The table below lists the distance to the site's neighbours, change in volume per atom and substitution energy of 10 point defects in crystals that contain tellurium, all calculated with rev-vdW-DF2 in VASP.

| crystal | crystal structure | defect | mean distance to neighbours (Å) | change in volume (%) | substitution energy (eV) |
|---|---|---|---|---|---|
| W4Te7Se | P3m1 | Sb-doped, cell of 36 atoms | 2.889 | 2.802 | 2.5 |
| NbMoTe4 | P-6m2 | Al-doped, cell of 24 atoms | 2.803 | 1.815 | 2.1 |
| HfTeSe | P-6m2 | Ta-doped, cell of 24 atoms | 2.647 | −1.678 | 1.7 |
| AlGe2SbTe5 | P3m1 | Bi-doped, cell of 36 atoms | 2.965 | −0.666 | 1.0 |
| WMoTe2Se2 | P-6m2 | Cl-doped, cell of 24 atoms | 2.546 | 0.157 | 0.6 |
| Mo2Te3Se | P-6m2 | Cl-doped, cell of 36 atoms | 2.559 | −0.376 | 0.5 |
| GeSb4Te7 | P-3m1 | Sn-doped, cell of 36 atoms | 3.140 | −0.455 | −0.3 |
| Sb2Te2Se | P-1 | Cl-doped, cell of 30 atoms | 3.134 | 0.664 | −0.3 |
| Mo2TeSe3 | P3m1 | Zr-doped, cell of 24 atoms | 2.733 | 1.805 | −0.6 |
| NbWTe2Se2 | P-6m2 | Ta-doped, cell of 24 atoms | 2.793 | 1.078 | −0.7 |

No clear trend links the substitution energy to the change in volume per atom in the data shown here. Looking at the substitution energy, the values span from −0.7 eV for Ta-doped NbWTe2Se2 to 2.5 eV for Sb-doped W4Te7Se. The defect energies are for neutral defects, with the atoms exchanged with the pure elements.